Here we have calculated the density and volume per atom for 14 crystals of space group P2_1/c, using MACE-MPA-0+D3(BJ) as the method and MACE as the program, and collected the results in a table. The mean atomic mass is listed only for comparison, since it can be found from the formula without any calculation.

```
crystal	mean atomic mass (u)	density (g/cm³)	volume per atom (Å³)
GeBr4	78.45	3.660	35.6
YTaO4	55.64	7.337	12.6
BaCaO4	40.23	4.340	15.4
CsBSe3	76.13	4.476	28.2
ZrO2	41.07	5.645	12.1
ZrS2	51.78	4.449	19.3
HfGeO4	52.52	7.972	10.9
NaHSeO4	23.85	2.989	13.3
Y2Si2O7	31.45	3.997	13.1
Se	78.97	4.185	31.3
TeSeO6	37.82	5.631	11.2
SrTiGeO5	36.01	4.628	12.9
ZrGeO4	37.98	5.608	11.2
TiGeO4	30.75	5.109	10.0
```

The volume per atom and the density generally move in opposite directions here: where the volume per atom is larger, the density is usually lower. We should not expect the rule to hold for every pair. For YTaO4 and TiGeO4, the volume per atom values are 12.6 Å³ and 10.0 Å³, so YTaO4 has the larger one, but the density values are 7.337 g/cm³ and 5.109 g/cm³, and the density of YTaO4 is higher. Comparing YTaO4 and TiGeO4, we find that YTaO4 has the larger volume per atom but still the higher density. Density is the mean atomic mass divided by the volume per atom, and the mean atomic mass of YTaO4 is 55.64 u, compared with 30.75 u for TiGeO4. That difference in mass explains the result. The mean volume per atom is 12.3 Å³ for the 10 crystals that contain oxygen and 28.6 Å³ for the crystals that remain. The series TiGeO4 10.0 Å³, ZrGeO4 11.2 Å³, HfGeO4 10.9 Å³ replaces one element by the next one down its group, but the volume per atom does not change in one direction throughout.